Crystals that contain fluorine: calculated minimum direct gaps

Using PySCF with PBE, we calculated the minimum direct gaps of 9 crystals that contain fluorine, and the results are collected in the table. Values of mean atomic mass follow from the formula alone.

```json
[
  {"crystal": "Cs2BrF", "structure": "P4/mmm", "mean atomic mass (u)": 91.2, "minimum direct gap (eV)": 4.393},
  {"crystal": "LaOF", "structure": "P4/nmm", "mean atomic mass (u)": 58.0, "minimum direct gap (eV)": 5.076},
  {"crystal": "BaCdSbF", "structure": "P4/nmm", "mean atomic mass (u)": 97.6, "minimum direct gap (eV)": 0.367},
  {"crystal": "CaLiF3", "structure": "cubic perovskite", "mean atomic mass (u)": 20.8, "minimum direct gap (eV)": 6.961},
  {"crystal": "LiCdF3", "structure": "cubic perovskite", "mean atomic mass (u)": 35.3, "minimum direct gap (eV)": 1.872},
  {"crystal": "PbF2", "structure": "fluorite", "mean atomic mass (u)": 81.7, "minimum direct gap (eV)": 4.482},
  {"crystal": "BaLiF3", "structure": "cubic perovskite", "mean atomic mass (u)": 40.3, "minimum direct gap (eV)": 6.641},
  {"crystal": "LiZnF3", "structure": "cubic perovskite", "mean atomic mass (u)": 25.9, "minimum direct gap (eV)": 1.223},
  {"crystal": "LiMgF3", "structure": "cubic perovskite", "mean atomic mass (u)": 17.6, "minimum direct gap (eV)": 3.788}
]
```

CaLiF3 has the largest minimum direct gap in the table, at 6.961 eV, and BaCdSbF the smallest, at 0.367 eV. Here, minimum direct gap and mean atomic mass show no consistent connection.